Poisson's ratio and elastic constant C13 of crystals of space group P4mm: calculated values

For 13 crystals of space group P4mm, I calculated the Poisson's ratio and elastic constant C13 with SevenNet-l3i5 in SevenNet. The results are in the table below. The mean atomic mass is simply derived from the formula and is not a calculated result.

| crystal | Poisson's ratio | C13 (GPa) | mean atomic mass (u) |
|---|---|---|---|
| BaTaNO2 | 0.236 | 85.57 | 73 |
| HfTi2Pb3O9 | 0.304 | 60.59 | 69 |
| VAlSi2S2 | 0.317 | 42.90 | 33 |
| Mn3CoNiPt | 0.324 | 108.67 | 80 |
| Mg2ZnCdO4 | 0.339 | 116.53 | 36 |
| NbCr2MoN2 | 0.354 | 121.29 | 53 |
| Mn2AlInCd2Cu2 | 0.356 | 71.01 | 75 |
| Fe2Pd3Pt3 | 0.358 | 182.58 | 127 |
| CoNiPtRu3 | 0.359 | 197.81 | 103 |
| AlCuIrRu | 0.364 | 203.60 | 96 |
| TiAlPtRu | 0.400 | 216.83 | 93 |
| Al3CoNiPt | 0.401 | 172.16 | 66 |
| Al3NiPtRh | 0.423 | 176.26 | 73 |

The elastic constant C13 and the Poisson's ratio tend to rise together: crystals with a higher elastic constant C13 mostly show a higher Poisson's ratio. This does not hold for CoNiPtRu3 and Al3CoNiPt. The elastic constant C13 of CoNiPtRu3 is higher, at 197.81 GPa against 172.16 GPa, but its Poisson's ratio is lower, at 0.359 against 0.401. Averaged over the 3 crystals that contain ruthenium, the elastic constant C13 is 206.08 GPa. For the remaining crystals it is 113.76 GPa. At 216.83 GPa, the elastic constant C13 of TiAlPtRu is the highest in the table. That of VAlSi2S2, at 42.90 GPa, is the lowest.